We ran vdW-DF calculations in SIESTA 5.4.2 for 14 crystals that contain oxygen and report their mean nearest-neighbour distance and band gap in the following table. Keep in mind that the mean atomic mass comes from the formula alone, not from the calculations.

| crystal | mean nearest-neighbour distance (Å) | mean atomic mass (u) | band gap (eV) |
|---|---|---|---|
| NaLiI6O16 (P-4) | 1.9809 | 44 | 2.31 |
| Ba2SnO4 (I4/mmm) | 2.2949 | 65 | 1.97 |
| CsRbK2Br2N2O16 (C222) | 1.7846 | 31 | 0.00 |
| LiTaO3 (R3c) | 1.9596 | 47 | 3.76 |
| VWO5 (I4mm) | 1.8423 | 45 | 0.00 |
| MgAl2O4 (Imma) | 1.8758 | 20 | 4.56 |
| Li2VMn3O8 (C2/m) | 1.9344 | 26 | 0.00 |
| CoPdO2 (R-3m) | 1.9695 | 49 | 0.00 |
| NaI3O8 (P-4) | 1.9875 | 44 | 2.37 |
| AlInO3 (Imma) | 1.9801 | 38 | 1.54 |
| CsKBrNO8 (I-4m2) | 1.7897 | 33 | 0.00 |
| Sr2AgO4 (I4/mmm) | 2.2037 | 50 | 0.00 |
| Hf4C3O (Cmmm) | 2.3077 | 96 | 0.00 |
| ScAl2GaO6 (R3) | 1.9412 | 26 | 4.19 |

As a rule, the mean atomic mass tends to be higher where the mean nearest-neighbour distance is larger. Compare MgAl2O4 and CsRbK2Br2N2O16: MgAl2O4 has a larger mean nearest-neighbour distance, 1.8758 Å against 1.7846 Å, and still its mean atomic mass of 20 u is lower than the 31 u of CsRbK2Br2N2O16.

At the top of the range in mean nearest-neighbour distance sits Hf4C3O with 2.3077 Å, and at the bottom CsRbK2Br2N2O16 with 1.7846 Å. The mean nearest-neighbour distance barely separates Ba2SnO4 and Hf4C3O, at 2.2949 Å and 2.3077 Å. The mean atomic mass does: 65 u against 96 u.